**Calculated elastic constant C13, bulk modulus and transverse speed of sound for crystals of space group P-6m2**

The table lists the elastic constant C13, bulk modulus and transverse speed of sound of 13 crystals of space group P-6m2, calculated with MACE-MPA-0 in MACE.

```
crystal    C13 (GPa)  bulk modulus (GPa)  transverse speed of sound (km/s)
Co2CuRu           98              185.12                             3.004
Co7Si4           132              215.66                             3.259
Mn4AlGaC2         69              123.33                             3.596
Sc2GaInS6         58               77.41                             2.429
MnFe2Pt           63              140.05                             2.067
TaCo4Mo          155              218.58                             2.731
Nb4MoC2N3        262              388.53                             4.179
V2SiS2N2          75              156.01                             3.866
AlGaAg2O4         67              147.55                             3.079
AlCo2Ni          106              174.54                             3.311
NbNi6Mo          147              216.92                             3.116
ZrWC2            231              301.04                             3.556
PtRu7            184              330.03                             3.712
```

Among these crystals, the bulk modulus is highest for Nb4MoC2N3 (388.53 GPa) and lowest for Sc2GaInS6 (77.41 GPa). Crystals with a higher bulk modulus mostly have a higher elastic constant C13 as well. Compared with AlCo2Ni, Co2CuRu has a higher bulk modulus (185.12 GPa against 174.54 GPa) but a lower elastic constant C13 (98 GPa against 106 GPa), which runs against the trend. For the 3 crystals that contain gallium, the mean bulk modulus comes to 116.10 GPa. The remaining crystals have a mean of 232.65 GPa.